### Computed density and transverse speed of sound for a set of crystals that contain calcium

The density and transverse speed of sound given here for 7 crystals that contain calcium were obtained by calculation, with PBEsol as the method and ABINIT 10.8.3 as the code.

| crystal | density (g/cm³) | transverse speed of sound (km/s) |
|---|---|---|
| CaPbF4 (R-3m) | 5.89 | 2.182 |
| CaLiH3 (cubic perovskite) | 1.82 | 5.587 |
| CaS (rock salt) | 2.68 | 3.955 |
| CaZn3O4 (P-43m) | 4.85 | 2.431 |
| CaIn (CsCl type) | 4.70 | 2.239 |
| CaIn2Te4 (I-4) | 5.33 | 1.033 |
| Sr5CaBi2N2 (I4/mmm) | 5.72 | 2.689 |

- The two properties tend to move in opposite directions: where the density is higher, the transverse speed of sound is usually lower.
- One exception is Sr5CaBi2N2 compared with CaIn. Although the density of Sr5CaBi2N2 is higher, at 5.72 g/cm³ against 4.70 g/cm³, its transverse speed of sound of 2.689 km/s is higher than the 2.239 km/s of CaIn.
- The highest transverse speed of sound in this set belongs to CaLiH3 (5.587 km/s), and the lowest transverse speed of sound belongs to CaIn2Te4 (1.033 km/s).